This table gives the surface energy and mean nearest-neighbour distance of 8 films that contain silicon. Every value was computed with PET-MAD-S 1.6+D3(BJ) using UPET 0.3.1.

| crystal | crystal structure | film | surface energy (J/m²) | mean nearest-neighbour distance (Å) |
|---|---|---|---|---|
| HfSiC2(11-20) | P3m1 | 6.6 Å | 2.0 | 1.93 |
| RuSi(001) | P2_13 | 9.4 Å | 2.8 | 2.40 |
| TiPtSi(001) | Pnma | 11.0 Å | 2.8 | 2.46 |
| Si2CN4(100) | Aea2 | 8.3 Å | 1.5 | 1.47 |
| Ru2SiGe(100) | P2_1 | 14.3 Å | 2.4 | 2.42 |
| TiSiC2(11-20) | R3m | 9.5 Å | 2.3 | 1.88 |
| CaLi2SiO4(100) | I-42m | 12.6 Å | 1.4 | 1.79 |
| ZrTiPt2Si2(100) | Pmn2_1 | 7.7 Å | 2.8 | 2.48 |

Crystals with a higher surface energy mostly have a larger mean nearest-neighbour distance as well, though not without exceptions. RuSi(001) and Ru2SiGe(100) run against this tendency: RuSi(001) has the higher surface energy of the two (2.8 J/m² against 2.4 J/m²), yet its mean nearest-neighbour distance is smaller (2.40 Å against 2.42 Å).